## Maximum atomic spin moment and density of states near the Fermi level of films with (100) faces

In this exercise we look at 12 films with (100) faces. Their maximum atomic spin moment and density of states near the Fermi level were calculated with HSE06, using the unnamed code, and are listed in the table. Structures were not relaxed with the method used here but earlier, with PBEsol.

```
crystal            crystal structure                     film  max. spin moment of an atom (μB)  DOS within 0.2 eV of the Fermi level (states/eV per atom)
Hf3TiTa2Si4(100)                   –  14 Å, Ti at the surface                              0.57                                                        0.4
Zn2AgRu(100)                       –   7 Å, Ag at the surface                              1.38                                                        0.3
Al4Co3Ni2Ru3(100)               P2/m                   12.1 Å                              1.78                                                        0.3
BaCo2Ge2(100)                 I4/mmm                    4.0 Å                              1.68                                                        0.3
NbNiGe2(100)                  P4/nmm                   11.0 Å                              0.66                                                        0.3
Fe2B(100)                     I4/mcm                    5.0 Å                              2.95                                                        0.3
Ti2GaIn4(100)                      –  10 Å, Ga at the surface                              1.32                                                        0.4
Zn2CdRu(100)                       –   7 Å, Cd at the surface                              1.00                                                        0.2
Ta5V3Pd(100)                       –   10 Å, V at the surface                              2.39                                                        0.7
AlCo3Cu5(100)                      –   8 Å, Co at the surface                              1.99                                                        0.3
Ti2Co(100)                    I4/mmm                   11.8 Å                              1.63                                                        0.4
LiZn2Ru(100)                       –   7 Å, Li at the surface                              1.05                                                        0.3
```

Fe2B(100) has the largest maximum atomic spin moment in the table, 2.95 μB, and Hf3TiTa2Si4(100) the smallest, 0.57 μB. For these crystals, the density of states near the Fermi level does not follow the maximum atomic spin moment in any clear way.